## Crystals that contain antimony: mean nearest-neighbour distance and elastic constant C13

The mean nearest-neighbour distance and elastic constant C13 given here for 9 crystals that contain antimony are calculated values, obtained with MACE-MPA-0 in MACE.

| crystal | structure | mean nearest-neighbour distance (Å) | C13 (GPa) |
|---|---|---|---|
| LaPdBiSb | P4/nmm | 3.024 | 43.74 |
| GeBiSbTe4 | R3m | 3.007 | 33.00 |
| Mg2CdSb2 | P-3m1 | 2.940 | 26.40 |
| Al4Bi2SbAs | P-4m2 | 2.651 | 42.21 |
| Al3SbAs2 | P3m1 | 2.502 | 41.94 |
| PbSb2O6 | P-31m | 2.088 | 45.83 |
| B3SbAsP | P3m1 | 2.057 | 92.75 |
| GaSbO4 | P3_121 | 1.864 | 17.13 |
| BSbN2 | R3m | 1.736 | 41.59 |

The elastic constant C13 shows no clear dependence on the mean nearest-neighbour distance among these crystals. With 92.75 GPa, the elastic constant C13 of B3SbAsP is the highest in the table. That of GaSbO4, 17.13 GPa, is the lowest. A mean elastic constant C13 of 58.97 GPa is found for the 3 crystals that contain arsenic. The others average 34.62 GPa.